Below are the band gap and ionisation energy of 10 films with (110) faces, obtained from PBEsol calculations in GPAW 26.7.0.

```
crystal        crystal structure                     film  band gap (eV)  ionisation energy (eV)
NaCl(110)              rock salt                    4.0 Å            4.6                     6.5
ScTaO4(110)               I4_1md                    9.5 Å            3.7                     7.7
LiI(110)                       –  10 Å, Li at the surface            3.6                     5.7
CsTlICl(110)                P4mm                   17.1 Å            2.6                     4.9
CdS(110)             zinc blende                    4.2 Å            2.2                     6.0
ZnCdTeSe(110)                  –   9 Å, Se at the surface            1.3                     5.5
InP(110)             zinc blende                   12.5 Å            1.1                     5.2
Si(110)                  diamond          9.6 Å, H-capped            0.9                     4.7
SnSeS(110)                     –    8 Å, S at the surface            0.7                     5.8
Sn(110)                  diamond         11.5 Å, H-capped            0.4                     4.4
```

Ordered by band gap, the crystals fall roughly into the same order of ionisation energy. CsTlICl(110) is an exception: its band gap is larger than that of SnSeS(110) (2.6 eV against 0.7 eV), yet its ionisation energy is lower (4.9 eV against 5.8 eV). ScTaO4(110) has the highest ionisation energy in the table, at 7.7 eV, and Sn(110) the lowest, at 4.4 eV.